**Results for films with (110) faces: work function and density of states near the Fermi level**

I computed the work function and density of states near the Fermi level for 7 films with (110) faces with LDA, using VASP 6.6.1, and collect the results in the following table. The structures used here had already been relaxed with PBE.

| crystal | crystal structure | film | work function (eV) | DOS within 0.2 eV of the Fermi level (states/eV per atom) |
|---|---|---|---|---|
| MoSiGe(110) | I4mm | 11.6 Å | 4.488 | 0.6 |
| ScSe(110) | – | 12 Å, Se at the surface | 3.451 | 0.6 |
| CoNiSi2(110) | Pmm2 | 4.4 Å | 5.177 | 0.8 |
| FeCo(110) | CsCl type | 12.1 Å | 5.144 | 0.8 |
| ScGa(110) | CsCl type | 4.7 Å | 3.839 | 1.1 |
| IrRu(110) | P4/mmm | 7.7 Å | 5.603 | 1.3 |
| Pd(110) | fcc | 13.9 Å | 5.283 | 2.4 |

In most cases, the crystal with the higher density of states near the Fermi level also has the larger work function. The tendency does not hold for ScGa(110) and CoNiSi2(110): although the density of states near the Fermi level of ScGa(110) (1.1 states/eV per atom) is higher than that of CoNiSi2(110) (0.8 states/eV per atom), the work function of ScGa(110) (3.839 eV) is smaller than that of CoNiSi2(110) (5.177 eV).